Here we compare 9 crystals that contain calcium. We calculate their density, elastic constant C13 and electronic permittivity with PBE, using VASP.

```
crystal    structure  density (g/cm³)  C13 (GPa)  electronic relative permittivity
Ca6AsPCl6     P4/mmm              2.4      13.85                              4.42
Ca2SiCO6         R32              2.6      44.17                              2.85
SrCaNCl          R3m              3.4      25.42                              4.67
CaLiInF6       P-31c              3.7      43.32                              2.19
Ca2ZrTiO6     P4/mmm              4.0      82.48                              5.32
Sr2CaO3        P-3m1              4.4      50.79                              3.82
CaTi2SnO6     P4/mmm              4.8     107.78                              7.64
Ca2TaAlO6     P4/mmm              5.4      93.75                              4.54
Ba2CaWO6        I4/m              6.5      68.70                              4.47
```

The elastic constant C13 and the density mostly go up together in this table. The tendency fails for CaTi2SnO6 against Ba2CaWO6: the elastic constant C13 of CaTi2SnO6 is higher (107.78 GPa versus 68.70 GPa), and still its density is lower (4.8 g/cm³ versus 6.5 g/cm³).